We consider 6 crystals of space group P6/mmm that contain silicon. Their lattice parameter a and formation energy were calculated at the MACE-MPA-0 level with MACE 0.3.16 and are listed in the table. Only the mean atomic mass is not a computed quantity here, as it is determined by the formula.

| crystal | mean atomic mass (u) | a (Å) | formation energy (eV/atom) |
|---|---|---|---|
| BaHfIr6Si4 | 131.79 | 5.5723 | -0.57 |
| BaZrIr6Si4 | 124.52 | 5.5992 | -0.62 |
| BaTiIr6Si4 | 120.90 | 5.5945 | -0.47 |
| WSi2 | 80.00 | 4.3205 | 0.30 |
| CaZrNi6Si4 | 49.65 | 5.0890 | -0.62 |
| YSi2 | 48.36 | 4.0936 | -0.54 |

The largest lattice parameter a in the table belongs to BaZrIr6Si4 (5.5992 Å), and the smallest to YSi2 (4.0936 Å). A higher mean atomic mass is mostly accompanied by a larger lattice parameter a in this set, though not in every case. Compared with BaZrIr6Si4, BaHfIr6Si4 has a higher mean atomic mass (131.79 u versus 124.52 u) but a lattice parameter a that is smaller (5.5723 Å versus 5.5992 Å), contrary to the general tendency. Calculations of this kind do not show whether all of these crystals can be made, and some of them exist only on paper.